### Calculated Fermi velocities of crystals that contain silicon

Here we compare 6 crystals that contain silicon by their Fermi velocities. The values are not measured but calculated, with vdW-DF in SIESTA. All structures had first been relaxed with PBE, and the calculations were then done on them. Note the difference in kind: the mean atomic mass comes from the formula, not from the calculations.

| crystal | mean atomic mass (u) | mean Fermi velocity (×10⁵ m/s) |
|---|---|---|
| CoSi2 (fluorite) | 38.4 | 7.3 |
| TaVSiC (R3m) | 68.0 | 3.4 |
| TaNbSiC (R3m) | 78.5 | 4.9 |
| TiTaSiC (R3m) | 67.2 | 4.3 |
| ZrTaSiC (R3m) | 78.1 | 4.0 |
| MoSiC2 (P3m1) | 37.0 | 3.5 |

The highest Fermi velocity in the table belongs to CoSi2, at 7.3 ×10⁵ m/s, and the lowest to TaVSiC, at 3.4 ×10⁵ m/s. In this table, Fermi velocity and mean atomic mass show no clear relation to each other.